### Band gaps in a set of crystals of space group C2/m

Calculations with HSE03, performed in VASP, provide the band gaps of the 9 crystals of space group C2/m tabulated below. Prior to these calculations, the structures had been relaxed with PBE. Mean atomic masses are also listed. They follow from the formula of each crystal rather than from the calculations.

```
crystal      band gap (eV)  mean atomic mass (u)
Hf2SiGeO8             2.92                    49
Pb3SeS2               0.80                   127
FeRuSb2O6             0.00                    50
NaCrO2                4.28                    27
Li12IBr2Cl9           5.39                    29
FeRuBi2O6             0.00                    67
V2Zn2O7               3.39                    31
Mn2P2O7               4.20                    26
CdBiS2Br              2.36                    93
```

Ordering the crystals by band gap shows that the mean atomic mass mostly runs the other way. Those with a larger band gap usually have a lower mean atomic mass. The trend does not hold for all pairs. The band gap of Li12IBr2Cl9 is larger than that of Mn2P2O7 (5.39 eV against 4.20 eV), but its mean atomic mass is higher (29 u against 26 u).